### Band gap, effective hole mass and effective electron mass, computed for crystals that contain magnesium

We calculated band gap, effective hole mass and effective electron mass for 18 crystals that contain magnesium with PBE, using Quantum ESPRESSO, and put the results in the table below. The mean atomic mass is fixed by the formula alone and isn't an output of the calculations.

```
crystal              mean atomic mass (u)  band gap (eV)  hole mass (mₑ)  electron mass (mₑ)
SrMg2Bi2 (P-3m1)                      111           0.41           0.082                0.03
MgZn3Cd3O7 (Cm)                        48           0.34           0.276                0.09
Mg3Zn2CdTe6 (P3m1)                     90           1.06           0.342                0.11
Mg2Cd2Te3Se (Amm2)                     92           1.12           0.282                0.12
Mg2Cd3SeS4 (R3m)                       59           1.55           0.457                0.17
MgZn4S5 (R3m)                          45           2.16           0.474                0.18
MgZn3S4 (Cm)                           44           2.26           0.523                0.19
MgZn4O5 (R-3m)                         37           1.27           1.119                0.21
MgZnSnO4 (Pmc2_1)                      39           1.79           2.202                0.25
Mg8ZnCdO10 (C2/m)                      27           2.64           2.041                0.32
MgZn3Si4N8 (P1)                        28           3.28           1.154                0.33
Mg5ZnO6 (P-6m2)                        24           2.61           2.533                0.35
Mg3Sc2N4 (C2/c)                        24           1.82           0.528                0.36
Mg4ZrN4 (P-43m)                        27           2.45           1.264                0.40
LiMg6GaO8 (P4/mmm)                     22           2.47           1.411                0.43
Mg6ZnO7 (R-3m)                         23           3.40           1.732                0.43
MgTeO (R3)                             56           0.38           0.596                0.50
SrLi8MgB4O12 (P2/m)                    15           4.59           5.935                0.58
```

Band gap and mean atomic mass mostly pull in opposite directions in this table. Mg2Cd2Te3Se and MgZn3Cd3O7 don't follow the trend. The band gap of Mg2Cd2Te3Se is 1.12 eV, that of MgZn3Cd3O7 0.34 eV, yet Mg2Cd2Te3Se has the higher mean atomic mass: 92 u against 48 u. Take the 3 crystals that contain tellurium: mean band gap 0.85 eV. The others: mean band gap 2.20 eV. With PBE, calculated band gaps usually come out below the measured ones.